# Computed ionisation energy, minimum direct gap and surface energy of films that contain gallium

For 14 films that contain gallium, the ionisation energy, minimum direct gap and surface energy given here were computed with PBEsol, using Quantum ESPRESSO.

| crystal | crystal structure | film | ionisation energy (eV) | minimum direct gap (eV) | surface energy (J/m²) |
|---|---|---|---|---|---|
| GaN(110) | zinc blende | 6.4 Å | 5.9 | 1.80 | 1.92 |
| GaIn4AsP4(010) | Cm | 8.2 Å | 5.2 | 1.18 | 0.66 |
| GaP(110) | zinc blende | 7.7 Å | 5.4 | 1.71 | 0.88 |
| Al3Ga2SbAs4(11-20) | R3m | 8.2 Å | 5.1 | 1.25 | 0.66 |
| AlGaInAs3(010) | Cm | 8.2 Å | 5.1 | 1.21 | 0.65 |
| Al2GaP3(11-20) | P3m1 | 3.9 Å | 5.9 | 2.16 | 0.78 |
| AlGa3As3P(010) | Cm | 9.9 Å | 5.1 | 1.09 | 0.76 |
| AlGa4As4P(100) | Imm2 | 8.0 Å | 5.1 | 0.98 | 0.75 |
| Ga5InAs6(10-10) | P31m | 18.2 Å | 4.9 | 0.77 | 0.57 |
| Al3Ga2As3P2(11-20) | R3m | 7.9 Å | 5.4 | 1.43 | 0.81 |
| GaBSbN(11-20) | R3m | 3.5 Å | 4.9 | 1.58 | 0.35 |
| Ga2In3As5(11-20) | R3m | 8.4 Å | 4.9 | 0.96 | 0.53 |
| Al3Ga2Sb4P(11-20) | R3m | 8.5 Å | 4.9 | 1.12 | 0.57 |
| GaAs(110) | zinc blende | 4.0 Å | 5.2 | 1.69 | 0.56 |

On the whole, the ionisation energy follows the minimum direct gap. Where the minimum direct gap is larger, the ionisation energy is usually higher too. Compare GaBSbN(11-20) with GaIn4AsP4(010). The former has the larger minimum direct gap, 1.58 eV against 1.18 eV, but its ionisation energy is lower, 4.9 eV against 5.2 eV. A similar exception holds for Al3Ga2Sb4P(11-20) compared with AlGa4As4P(100): with 1.12 eV against 0.98 eV, Al3Ga2Sb4P(11-20) has the larger minimum direct gap, but its ionisation energy is lower, at 4.9 eV as opposed to 5.1 eV for AlGa4As4P(100). Averaged over the 9 crystals that contain arsenic, the minimum direct gap is 1.17 eV, against 1.67 eV for the rest. Of the crystals in the table, Al2GaP3(11-20) has the largest minimum direct gap, at 2.16 eV, and Ga5InAs6(10-10) has the smallest, at 0.77 eV.